The 11 crystals that contain palladium in the following table are characterised by their volume per atom, density and net spin moment per atom, each value being the result of a calculation with PBEsol in VASP.

| crystal | volume per atom (Å³) | density (g/cm³) | net moment per atom (μB) |
|---|---|---|---|
| ZnCo3PdPt3 (P4mm) | 13.122 | 14.772 | 0.84 |
| NiPd (C2/m) | 12.600 | 10.880 | 0.52 |
| Co5Pd3 (Amm2) | 12.138 | 10.498 | 1.25 |
| MnFe2Pd3 (Pmmm) | 13.529 | 9.939 | 1.77 |
| Co6Pd (P-3m1) | 11.065 | 9.863 | 1.42 |
| Co6Pd2SiGe3 (P3m1) | 11.968 | 9.394 | 0.14 |
| Fe3CoNi7Pd (Pmm2) | 10.997 | 9.359 | 1.25 |
| Mn2FeNi12Pd (Pmmm) | 10.946 | 9.258 | 1.01 |
| MnFeCoPd (Pmmm) | 12.663 | 9.052 | 2.15 |
| CeGa2Pd2 (P4/nmm) | 18.386 | 8.895 | 0.14 |
| Sr4MnPdO6 (C2/m) | 14.582 | 5.768 | 0.32 |

The volume per atom and the net spin moment per atom of these crystals do not appear to be related in any clear way. Among the 4 crystals that contain iron, the net spin moment per atom is 1.54 μB on average, while the remaining crystals give a mean of 0.66 μB.